# Change in volume per atom and distance to the site's neighbours of point defects in crystals that contain germanium

The table lists the calculated change in volume per atom and distance to the site's neighbours of 9 point defects in crystals that contain germanium, obtained with PET-OMat-S in UPET 0.3.1.

```
crystal	crystal structure	defect	change in volume (%)	mean distance to neighbours (Å)
MgGeN2	Pna2_1	Si-doped, cell of 32 atoms	-1.4	1.776
GeSnO4	Cmmm	12.5% Ta	1.3	2.004
GeO2	P3_221	16.7% In	4.6	2.065
Si3Ge2	C2/m	16.7% B	-8.5	2.105
Si6GeC5	P31m	Sn-doped, cell of 36 atoms	2.2	2.201
Ge3Sn	P-3m1	Mn-doped, cell of 32 atoms	-1.9	2.501
Si3Ge10Sn3	Imm2	Al-doped, cell of 32 atoms	-1.3	2.506
SiGe3	P3m1	16.7% As	2.4	2.518
Si5Ge3	R3m	Sb-doped, cell of 32 atoms	2.0	2.595
```

GeO2 with 16.7% In has the largest change in volume per atom in the table, at 4.6 %, and Si3Ge2 with 16.7% B the smallest, at -8.5 %. Here change in volume per atom gives no clear indication of distance to the site's neighbours.